A comparison of volume per atom, band gap and formation energy across crystals that contain selenium

Using PBE in VASP 6.6.1, I worked out the volume per atom, band gap and formation energy for 11 crystals that contain selenium, and these calculated values make up the table below.

```
crystal       structure  volume per atom (Å³)  band gap (eV)  formation energy (eV/atom)
Mg2Zn2TeSe2S    P-42_1m                25.740          1.721                       −0.91
NaInSe2            R-3m                24.924          0.974                       −0.80
NaSbTeSe            R3m                29.331          0.784                       −0.55
ZnCdPb3Se5           Cm                27.361          0.587                       −0.50
Zn2InAuSe4        I-42m                26.020          0.000                       −0.49
Cd4Se3S           Pm-3m                22.974          0.000                       −0.47
Cd6HgTe6Se           Cm                35.342          0.264                       −0.43
Nb2Se5           I4/mmm                40.267          0.000                       −0.32
GePbSb2TeSe4         Cm                30.491          0.243                       −0.24
Hg4SnTeSe4          R3m                26.017          0.000                       −0.12
Ge2BiSbTe4Se         Cm                32.268          0.161                       −0.12
```

The data suggest that the formation energy tends to decrease as the band gap increases, even if not every crystal follows this. GePbSb2TeSe4 and Zn2InAuSe4 are a case where the tendency fails, since GePbSb2TeSe4 has the larger band gap (0.243 eV compared with 0.000 eV) but a formation energy that is higher (−0.24 eV/atom compared with −0.49 eV/atom).

It is worth bearing in mind that PBE usually gives band gaps smaller than those measured.